## Calculated mean nearest-neighbour distance, density and Fermi velocity for a set of crystals of two elements

This screening covered 9 crystals of two elements. Their mean nearest-neighbour distance, density and Fermi velocity were computed with rVV10 in VASP and are collected in the table.

```
crystal             mean nearest-neighbour distance (Å)  density (g/cm³)  mean Fermi velocity (×10⁵ m/s)
InAg3 (Cu3Au type)                               3.0160              9.4                          11.692
ReW2 (Fmmm)                                      2.7479             19.0                           6.307
TiAl3 (I4/mmm)                                   2.7134              3.4                           4.604
Al2Cu (Immm)                                     2.7072              4.4                          10.847
WSe3 (ReO3 type)                                 2.4927              5.6                           5.534
CoNi (R-3m)                                      2.4916              8.9                           3.241
CoSi2 (fluorite)                                 2.3336              4.9                           7.257
CdO (P4/nmm)                                     2.2904              7.2                           2.333
CuCl2 (P4/mmm)                                   2.2721              3.0                           3.819
```

At the two ends of the mean nearest-neighbour distance range stand InAg3, at the top with 3.0160 Å, and CuCl2, at the bottom with 2.2721 Å. There is a general trend for the mean nearest-neighbour distance and the Fermi velocity to rise together, although it does not hold for every crystal. The rule does not hold for every pair. Although TiAl3 has the larger mean nearest-neighbour distance (2.7134 Å, compared with 2.3336 Å for CoSi2), its Fermi velocity of 4.604 ×10⁵ m/s is lower than the 7.257 ×10⁵ m/s of CoSi2. The same kind of exception appears for ReW2 and Al2Cu. With 2.7479 Å, ReW2 has a larger mean nearest-neighbour distance than Al2Cu, which has 2.7072 Å. Even so, the Fermi velocity of ReW2 (6.307 ×10⁵ m/s) is lower than that of Al2Cu (10.847 ×10⁵ m/s). TiAl3 and Al2Cu have nearly the same mean nearest-neighbour distance (2.7134 Å and 2.7072 Å), but their Fermi velocity differs clearly: 4.604 ×10⁵ m/s against 10.847 ×10⁵ m/s.